Calculated refractive index and Young's modulus across crystals that contain nitrogen

Calculations with PBEsol in VASP 6.6.1 supplied the refractive index and Young's modulus shown here for 9 crystals that contain nitrogen.

| crystal | structure | long-wavelength refractive index | Young's modulus (GPa) |
|---|---|---|---|
| Y2InN3 | Immm | 3.057 | 247.8 |
| Li9PN2 | R-3m | 2.445 | 56.6 |
| Sc3Ga2InN6 | P3m1 | 3.094 | 286.0 |
| Ge2N2O | Cmc2_1 | 2.026 | 145.1 |
| ScInN2 | C2/m | 3.099 | 288.3 |
| MgCN2 | R-3m | 1.839 | 70.2 |
| NaPN2 | I-42d | 2.013 | 212.0 |
| YScN2 | P3m1 | 2.690 | 136.3 |
| ScAl5N6 | R3 | 2.244 | 243.5 |

Across the table, Young's modulus mostly increases along with refractive index, so a higher refractive index tends to mean a higher Young's modulus. Li9PN2 and NaPN2 run against this tendency: Li9PN2 has the higher refractive index of the two (2.445 against 2.013), yet its Young's modulus is lower (56.6 GPa against 212.0 GPa). Also against the trend: YScN2 has a higher refractive index than ScAl5N6 (2.690 vs. 2.244) but a lower Young's modulus (136.3 GPa vs. 243.5 GPa). Among all entries, ScInN2 shows the highest Young's modulus (288.3 GPa) and Li9PN2 the lowest (56.6 GPa).